# Crystals that contain sodium and their calculated elastic constant C44 and mean nearest-neighbour distance

Calculated values of the elastic constant C44 and mean nearest-neighbour distance are reported here for 11 crystals that contain sodium. All calculations used MACE-MPA-0 as implemented in MACE.

| crystal | structure | C44 (GPa) | mean nearest-neighbour distance (Å) |
|---|---|---|---|
| CsNa2Bi | Heusler | 9 | 3.583 |
| CsNaI2 | P-3m1 | 6 | 3.492 |
| NaPb3 | Cu3Au type | 14 | 3.481 |
| Na3IO | Pm-3m | 33 | 2.575 |
| NaLiFe2As2 | P4mm | 32 | 2.509 |
| KNa2AgO2 | I4mm | 1 | 2.252 |
| NaSbO3 | cubic perovskite | 81 | 2.147 |
| Na2SeO | P31m | 3 | 2.118 |
| Na3SbO4 | P-43n | 10 | 2.085 |
| KNaTaNbO6 | R3 | 22 | 2.052 |
| NaLiGeTeO6 | R3 | 12 | 1.979 |

Among the crystals listed, CsNa2Bi has the largest mean nearest-neighbour distance (3.583 Å) and NaLiGeTeO6 the smallest (1.979 Å). No clear relation between mean nearest-neighbour distance and elastic constant C44 is evident in this table.